Consider 10 films that contain silicon. For each of them, density of states near the Fermi level and maximum atomic spin moment were calculated with r2SCAN, using VASP 6.6.1, and the results are collected in the table. These values were computed on structures relaxed beforehand with PBEsol.

```
crystal,crystal structure,film,DOS within 0.2 eV of the Fermi level (states/eV per atom),max. spin moment of an atom (μB)
LaMn2Si2(101),I4/mmm,3.7 Å,0.80,3.577
Fe2Si(11-20),P-3m1,5.8 Å,0.75,2.758
Mn2Fe5Si7(110),–,"14 Å, Mn at the surface",0.20,2.657
Fe5Si2Ge3(10-10),–,"7 Å, Si at the surface",0.52,2.594
VSi2(0001),–,"10 Å, V at the surface",0.40,1.404
HfCoIrSi2(110),Cmme,9.5 Å,0.45,0.825
CoRuSiGe(100),P2_1,9.2 Å,0.48,0.718
CoNiSi2(110),Pmm2,8.6 Å,0.47,0.615
CoRuSi2(100),P2_1,9.1 Å,0.41,0.594
Co5W4Si6(110),–,"9 Å, W at the surface",0.55,0.446
```

Comparing maximum atomic spin moment with density of states near the Fermi level row by row, no consistent pattern appears. The 5 crystals that contain cobalt have a mean maximum atomic spin moment of 0.640 μB. The others average 2.598 μB.